For 11 crystals that contain zirconium, we calculated volume per atom and formation energy with r2SCAN+SOC, using the unnamed plane-wave code. The results are given in the following table. Note on the table: the mean atomic mass follows from the formula and is not an output of the calculations.

| crystal | volume per atom (Å³) | formation energy (eV/atom) | mean atomic mass (u) |
|---|---|---|---|
| ZrW2N3 (I4/mmm) | 10.73 | −0.4651 | 83.5 |
| ZrTaVN3 (P-6) | 11.04 | −1.2789 | 60.9 |
| Zr3TaC4 (Pm-3m) | 12.48 | −0.9909 | 62.8 |
| Zr4Ti4CuAg3 (I4mm) | 18.69 | −0.0474 | 78.6 |
| ZrCdCu2Te4 (Aem2) | 30.34 | −0.3764 | 105.1 |
| ZrZn4Sb2As2 (P4/mmm) | 22.52 | −0.1998 | 82.9 |
| ZrHfN2 (P-6m2) | 11.82 | −1.8815 | 74.4 |
| ZrNbW2N2 (Amm2) | 13.53 | −0.5973 | 96.6 |
| ZrTaC2 (P-3m1) | 12.01 | −0.9037 | 74.0 |
| ZrGeN2 (P-6m2) | 12.78 | −0.3550 | 48.0 |
| Zr2Nb4C3 (P-3m1) | 15.00 | −0.6219 | 65.6 |

Of all entries, ZrW2N3 shows the smallest volume per atom, 10.73 Å³, and ZrCdCu2Te4 the largest, 30.34 Å³. When the crystals are compared pairwise, the one with the higher formation energy mostly has the larger volume per atom too. Against this trend, ZrW2N3 has a higher formation energy than Zr3TaC4 (−0.4651 eV/atom versus −0.9909 eV/atom), and still the volume per atom of ZrW2N3 is smaller: 10.73 Å³ against 12.48 Å³. The same kind of deviation is seen between Zr4Ti4CuAg3 and ZrCdCu2Te4. The formation energy of Zr4Ti4CuAg3 is higher than that of ZrCdCu2Te4 (−0.0474 eV/atom and −0.3764 eV/atom), and yet the volume per atom of Zr4Ti4CuAg3 is smaller, at 18.69 Å³ against 30.34 Å³. If the table is split into the 5 crystals that contain nitrogen and the remainder, the mean volume per atom is 11.98 Å³ in the first group and 18.51 Å³ in the second.